**Crystals that contain indium: density and volume per atom**

For 10 crystals that contain indium, the table lists density and volume per atom as calculated at the MACE-MPA-0 level in MACE 0.3.16. Unlike the other columns, the mean atomic mass is fixed by the formula.

\begin{tabular}{lrrrr}
\hline
crystal & structure & density (g/cm³) & mean atomic mass (u) & volume per atom (Å³) \\
\hline
In5SbAs4 & R3m & 5.33 & 100 & 31.00 \\
Ti12AlIn3N4 & Im-3m & 5.66 & 50 & 14.70 \\
InBSbAs & Pmm2 & 5.86 & 81 & 22.81 \\
Al3In3WO12 & R3 & 6.19 & 42 & 11.31 \\
InCu2 & P6\_3/mmc & 8.61 & 81 & 15.55 \\
Zn2InPN4 & I-4 & 5.78 & 42 & 11.94 \\
Ga3In3Sb2N4 & Cm & 6.32 & 71 & 18.68 \\
In3Ni2 & P-3m1 & 8.40 & 92 & 18.27 \\
Al2In2S5O & C2 & 4.13 & 46 & 18.47 \\
TiIn & WC type & 6.73 & 81 & 20.07 \\
\hline
\end{tabular}

At the top end of volume per atom is In5SbAs4 with 31.00 Å³. At the bottom end is Al3In3WO12 with 11.31 Å³. Crystals with a larger volume per atom mostly have a higher mean atomic mass as well. InBSbAs and In3Ni2 go against this: InBSbAs has the larger volume per atom of the two (22.81 Å³ against 18.27 Å³), yet its mean atomic mass is lower (81 u against 92 u). Ga3In3Sb2N4 and Al2In2S5O have nearly the same volume per atom (18.68 Å³ and 18.47 Å³) but clearly different mean atomic mass (71 u and 46 u). Among the 3 entries that contain antimony, the volume per atom averages 24.16 Å³. The remaining crystals average 15.76 Å³.